### The band gaps of crystals that contain aluminium, as calculated

For 16 crystals that contain aluminium, the band gaps were calculated with HLE17, using VASP 6.6.1, and are collected in the following table. The crystal structures had been relaxed with r2SCAN before these calculations were made. The mean atomic mass in the table was not calculated but follows from the formula of each crystal.

\begin{tabular}{lrrr}
\hline
crystal & structure & band gap (eV) & mean atomic mass (u) \\
\hline
Al2O3 & R-3c & 7.00 & 20.4 \\
AlN & P4\_2/mnm & 4.63 & 20.5 \\
AlAgS2 & I-42d & 3.14 & 49.7 \\
LaAlO3 & cubic perovskite & 2.53 & 42.8 \\
Al4C3 & R-3m & 1.99 & 20.6 \\
Al2AgAuO4 & C2/m & 1.62 & 52.9 \\
AlInAsP & R3m & 1.57 & 61.9 \\
Al4Ag3AuO8 & Imm2 & 1.50 & 47.3 \\
Al4SbP3 & Amm2 & 1.42 & 40.3 \\
Al2GaSbAs2 & I-4m2 & 1.14 & 65.9 \\
TaAlPt & half-Heusler & 0.20 & 134.3 \\
Mn2AlCo & F-43m & 0.00 & 48.9 \\
AlGa2In2Sb5 & R3m & 0.00 & 100.5 \\
AlIn2BiAs2 & Cm & 0.00 & 102.6 \\
LaAlSe3 & cubic perovskite & 0.00 & 80.6 \\
Cr2Al & I4/mmm & 0.00 & 43.7 \\
\hline
\end{tabular}

The mean atomic mass and the band gap broadly run in opposite directions: the crystals with a higher mean atomic mass mostly have a smaller band gap. Against this tendency, AlAgS2 has a higher mean atomic mass than Al4SbP3 (49.7 u against 40.3 u) and still a larger band gap (3.14 eV against 1.42 eV).